# Crystals that contain zinc: minimum direct gap and formation energy

Using VASP at the PBE level, we obtained the minimum direct gap and formation energy of 15 crystals that contain zinc, as listed below.

\begin{tabular}{lrr}
\hline
crystal & minimum direct gap (eV) & formation energy (eV/atom) \\
\hline
YNbZn2O6 (Cc) & 3.367 & -2.346 \\
Zn3BeO4 (Cm) & 1.365 & -1.676 \\
ZnIn2GeO6 (R-3) & 1.169 & -1.469 \\
ZnSO4 (F-43m) & 4.244 & -1.366 \\
Ba4MgZnAs4 (I222) & 0.712 & -0.987 \\
Zn2CdSeS2 (Imm2) & 1.150 & -0.704 \\
Zn3CdSeS3 (Amm2) & 0.999 & -0.702 \\
MgZnPb6Se8 (P2/m) & 0.301 & -0.597 \\
ZnCdTeSe (I2\_12\_12\_1) & 0.683 & -0.542 \\
ZnCd2Te2S (Cm) & 0.611 & -0.513 \\
Zn4CdTe5 (I-4m2) & 0.906 & -0.453 \\
ZnSiS3 (R3c) & 0.433 & -0.381 \\
Zn3HgTe4 (R3m) & 0.230 & -0.372 \\
ZnSn5Se6 (R3) & 0.872 & -0.345 \\
ZnPbTe2 (P6\_3mc) & 0.936 & -0.306 \\
\hline
\end{tabular}

Among the crystals listed, the highest formation energy is found for ZnPbTe2, at −0.306 eV/atom, while YNbZn2O6 has the lowest, at −2.346 eV/atom. With few exceptions, the minimum direct gap is smaller where the formation energy is higher.

For ZnPbTe2 and MgZnPb6Se8, the trend does not hold: the formation energy is −0.306 eV/atom for ZnPbTe2 and −0.597 eV/atom for MgZnPb6Se8, whereas the minimum direct gap is 0.936 eV and 0.301 eV, respectively, so the minimum direct gap of ZnPbTe2 is larger. Separating the 4 crystals that contain oxygen from the rest gives mean formation energies of −1.714 eV/atom and −0.537 eV/atom, respectively.